## Calculated mean nearest-neighbour distance, density of states near the Fermi level and work function of films with (100) faces

For 8 films with (100) faces we have calculated the mean nearest-neighbour distance, density of states near the Fermi level and work function with PBE, using the unnamed plane-wave code, and the results are collected in the following table.

| crystal | crystal structure | film | mean nearest-neighbour distance (Å) | DOS within 0.2 eV of the Fermi level (states/eV per atom) | work function (eV) |
|---|---|---|---|---|---|
| Ba6Ca4Pd5O15(100) | – | 10 Å, Ca at the surface | 2.19 | 0.3 | 3.3 |
| TiW2(100) | C2/m | 15.7 Å | 2.68 | 1.1 | 3.7 |
| AlCu(100) | C2/m | 13.9 Å | 2.47 | 0.3 | 4.0 |
| NbW2MoSi8(100) | – | 9 Å, Nb at the surface | 2.56 | 0.5 | 4.0 |
| ZrHf2NbSi4(100) | – | 11 Å, Nb at the surface | 2.62 | 0.5 | 4.0 |
| Fe7Ru2C3(100) | – | 8 Å, Ru at the surface | 1.96 | 0.9 | 4.2 |
| Cu2AgSn(100) | – | 7 Å, Cu at the surface | 2.71 | 0.4 | 4.4 |
| Al2InPd6Sb3(100) | – | 8 Å, Al at the surface | 2.66 | 0.4 | 4.6 |

In this set of crystals, knowing the mean nearest-neighbour distance tells us little about the density of states near the Fermi level. The two show no clear connection.